Listed below are 10 crystals that contain phosphorus together with their density, elastic constant C33, elastic constant C13 and mean nearest-neighbour distance, as calculated with MACE-MPA-0 using MACE 0.3.16.

\begin{tabular}{lrrrr}
\hline
crystal & density (g/cm³) & C33 (GPa) & C13 (GPa) & mean nearest-neighbour distance (Å) \\
\hline
Re3P (I-42m) & 17.5 & 430.3 & 289.37 & 2.4036 \\
Ta6As5P (P-62m) & 12.1 & 403.7 & 154.62 & 2.5818 \\
InAg5PO6 (P312) & 7.5 & 220.3 & 88.07 & 2.0187 \\
CoNiP2 (P4/mmm) & 6.5 & 178.3 & 136.02 & 2.4490 \\
In3Sb2P (I-4m2) & 5.2 & 60.3 & 39.08 & 2.7362 \\
In5As4P (I-4m2) & 5.2 & 72.6 & 47.29 & 2.6555 \\
AlIn4SbP4 (I-4) & 4.6 & 89.2 & 55.35 & 2.5194 \\
Al2In3As2P3 (R3m) & 4.2 & 125.1 & 40.53 & 2.5044 \\
CsScPBr (R3m) & 3.9 & 63.2 & 14.99 & 2.9533 \\
AsP4 (I4/mmm) & 3.7 & 195.0 & 55.29 & 2.3350 \\
\hline
\end{tabular}

With 289.37 GPa, the elastic constant C13 of Re3P is the highest in the table. That of CsScPBr, 14.99 GPa, is the lowest. A crystal with a higher elastic constant C13 usually also has a higher elastic constant C33, with some exceptions. CoNiP2 and InAg5PO6 run against this tendency. CoNiP2 has the higher elastic constant C13 of the two (136.02 GPa and 88.07 GPa), while its elastic constant C33 is lower (178.3 GPa and 220.3 GPa). A mean elastic constant C13 of 54.06 GPa is found for the 5 crystals that contain indium, compared with 130.06 GPa for the rest.